Formation energies of crystals that contain palladium, calculated values

The table below gives the formation energies of 11 crystals that contain palladium, as calculated with PBE+D3(BJ) in VASP. The mean atomic mass given in the table is determined by the composition alone and does not derive from the calculations.

| crystal | structure | mean atomic mass (u) | formation energy (eV/atom) |
|---|---|---|---|
| PdBi2 | I4/mmm | 175 | -0.2398 |
| PdPb2 | I4/mmm | 174 | -0.1453 |
| PdPt3Te4 | Cm | 150 | -0.3004 |
| PdPtTe4 | P2/m | 135 | -0.3713 |
| PdPtTe2Se2 | P2/m | 119 | -0.3319 |
| PdTe | R-3m | 117 | -0.2809 |
| NiPdTe4 | P2/m | 113 | -0.3034 |
| PdPtSe4 | P2/m | 103 | -0.3396 |
| Ta2PdSe4S2 | Cm | 94 | -0.7670 |
| Ta2PdSeS5 | Cm | 79 | -0.9099 |
| PdPtS4 | P2/m | 72 | -0.3827 |

Taken as a whole, the table shows a higher formation energy for crystals whose mean atomic mass is higher. The tendency does not hold for PdPtTe4 and NiPdTe4. With a mean atomic mass of 135 u, PdPtTe4 lies above NiPdTe4 at 113 u, yet the formation energy of PdPtTe4 is lower, with -0.3713 eV/atom against -0.3034 eV/atom.